### Calculated values: density and mean nearest-neighbour distance of crystals that contain europium

Calculation setup: PET-OMat-S, code UPET. The table gives density and mean nearest-neighbour distance for 13 crystals that contain europium. The average atomic mass column is taken from the chemical formula, not computed.

```
crystal	density (g/cm³)	mean atomic mass (u)	mean nearest-neighbour distance (Å)
EuCO3 (R3m)	5.214	42	1.5522
EuSi6 (Cmcm)	4.057	46	2.4895
EuSiN2 (P3m1)	6.090	52	1.8914
EuGaO3 (C2/m)	6.229	54	1.9995
KEuHfMoO6 (F-43m)	6.930	56	2.1796
SrEuSi3Ge (Imm2)	4.838	66	2.6234
EuTa2O6 (P4/mmm)	8.025	68	2.0624
Eu2O3 (P-3m1)	7.866	70	2.3552
EuMg (CsCl type)	4.572	88	3.4645
EuBi2BrO4 (P4/mmm)	8.023	89	2.4455
EuIrGe3 (I4mm)	9.213	112	2.6049
EuPtGe3 (I4mm)	9.129	113	2.6496
Eu2TeS (P4/mmm)	6.267	116	3.1307
```

Mean atomic mass tends to follow mean nearest-neighbour distance: the entries with a larger mean nearest-neighbour distance mostly show a higher mean atomic mass. The tendency breaks for EuSi6 and EuTa2O6. Although the mean nearest-neighbour distance of EuSi6 (2.4895 Å) is larger than that of EuTa2O6 (2.0624 Å), the mean atomic mass of EuSi6 (46 u) is lower than that of EuTa2O6 (68 u). The largest mean nearest-neighbour distance in the table belongs to EuMg (3.4645 Å), the smallest to EuCO3 (1.5522 Å). The mean nearest-neighbour distance of SrEuSi3Ge (2.6234 Å) is close to that of EuIrGe3 (2.6049 Å). Their mean atomic mass values, 66 u and 112 u, are not.